Below are the calculated formation energy, mean nearest-neighbour distance and density of 6 crystals of space group R-3m that contain tin. All values come from PET-OMAD-S calculations in UPET.

| crystal | formation energy (eV/atom) | mean nearest-neighbour distance (Å) | density (g/cm³) |
|---|---|---|---|
| Sn4SeS3 | −0.46 | 2.88 | 5.562 |
| ZrSn3Te8 | −0.26 | 2.91 | 6.613 |
| ZrSn3S8 | −0.68 | 2.57 | 4.239 |
| ZrSn3Se8 | −0.55 | 2.70 | 5.744 |
| AgSn | 0.03 | 2.92 | 8.901 |
| Ge3SnC4 | 0.60 | 1.80 | 6.012 |

The highest density belongs to AgSn (8.901 g/cm³). The lowest belongs to ZrSn3S8 (4.239 g/cm³). In general, the formation energy is higher where the density is higher.

The tendency fails for ZrSn3Te8 and Ge3SnC4. Although ZrSn3Te8 has the higher density, 6.613 g/cm³ against 6.012 g/cm³, its formation energy of −0.26 eV/atom is lower than the 0.60 eV/atom of Ge3SnC4. Along ZrSn3S8 4.239 g/cm³, ZrSn3Se8 5.744 g/cm³, ZrSn3Te8 6.613 g/cm³, where a single element moves down its group, the density grows at each step.